### Crystals that contain potassium: calculated volume per atom and density

Listed below are 9 crystals that contain potassium together with their volume per atom and density. These values were obtained from PBE calculations in the unnamed plane-wave code. The values of mean atomic mass were taken from the formulas and are not outputs of the calculations. As is usual for PBE, the volumes are slightly larger than measured. The densities are correspondingly slightly too low.

\begin{tabular}{lrrrr}
\hline
crystal & structure & mean atomic mass (u) & volume per atom (Å³) & density (g/cm³) \\
\hline
KSi4I3 & Pm-3m & 66.52 & 30.88 & 3.577 \\
KRh3 & Cu3Au type & 86.96 & 17.08 & 8.454 \\
KNbO2 & Immm & 41.00 & 29.31 & 2.323 \\
KHfO2 & P-6m2 & 62.40 & 22.07 & 4.696 \\
K3TaO3 & P6\_3/mmc & 49.46 & 24.64 & 3.333 \\
K2Ge & P4/mmm & 50.28 & 58.41 & 1.429 \\
KGe3Pb & P6\_3/mmc & 92.84 & 30.17 & 5.110 \\
KF & Cmcm & 29.05 & 19.66 & 2.453 \\
KHfS2 & P-6m2 & 70.43 & 22.05 & 5.304 \\
\hline
\end{tabular}

A tendency is apparent: where the density is higher, the mean atomic mass is usually higher as well. The tendency is not followed by KF and K2Ge. Here KF has the higher density, 2.453 g/cm³ compared with 1.429 g/cm³, while its mean atomic mass of 29.05 u is lower than the value of 50.28 u for K2Ge. The lower density of K2Ge relative to KF, despite its heavier atoms, is explained by volume. Each atom of K2Ge occupies 58.41 Å³, compared with 19.66 Å³ in KF. At 8.454 g/cm³, the density of KRh3 is the highest in this set. That of K2Ge, at 1.429 g/cm³, is the lowest.